Table of band gap and effective hole mass for crystals that contain indium

Listed below are 18 crystals that contain indium with their band gap and effective hole mass. All values were calculated with mBJ in VASP 6.6.1. Before these calculations, the structures were relaxed with PBE. It cannot be concluded from these calculations that all of the crystals can be made. Some of them have so far existed only on paper.

\begin{tabular}{lrrr}
\hline
crystal & structure & band gap (eV) & hole mass (mₑ) \\
\hline
ScInSe3 & P6\_3/mmc & 0.848 & 0.2 \\
GaIn4N5 & R3m & 0.728 & 0.3 \\
GaInP2 & R3m & 1.502 & 0.3 \\
Al3Ga2InP6 & Cm & 2.324 & 0.3 \\
Al3InP4 & R3m & 1.930 & 0.4 \\
Sc7InN8 & P2/m & 1.369 & 0.6 \\
Sc3InN4 & Pm-3m & 1.314 & 0.6 \\
YSc2InN4 & I4/mmm & 1.452 & 0.6 \\
YScIn2N4 & P-1 & 1.867 & 0.7 \\
YInN2 & R-3m & 2.544 & 0.7 \\
CsInTeSe & Fmmm & 2.131 & 0.8 \\
ScInN2 & C2/m & 2.632 & 0.8 \\
Al2GaIn2N5 & Cm & 2.042 & 1.1 \\
YAl2InN4 & Pm & 2.235 & 1.4 \\
InBiF4 & P2\_1 & 3.697 & 2.1 \\
LiInO2 & Cmmm & 3.210 & 2.1 \\
Al3InO6 & R3 & 5.286 & 2.4 \\
ScIn3O6 & P-3m1 & 2.733 & 2.9 \\
\hline
\end{tabular}

The band gap is largest for Al3InO6 (5.286 eV) and smallest for GaIn4N5 (0.728 eV). Where the effective hole mass is larger, the band gap is mostly larger too.

Against this tendency, YScIn2N4 has a larger effective hole mass than Al3Ga2InP6 (0.7 mₑ against 0.3 mₑ) and still a smaller band gap (1.867 eV against 2.324 eV). The tendency is also broken by Al2GaIn2N5 and YInN2. Although a larger effective hole mass is found for Al2GaIn2N5 (1.1 mₑ, compared with 0.7 mₑ for YInN2), its band gap, 2.042 eV, is smaller than the 2.544 eV of YInN2.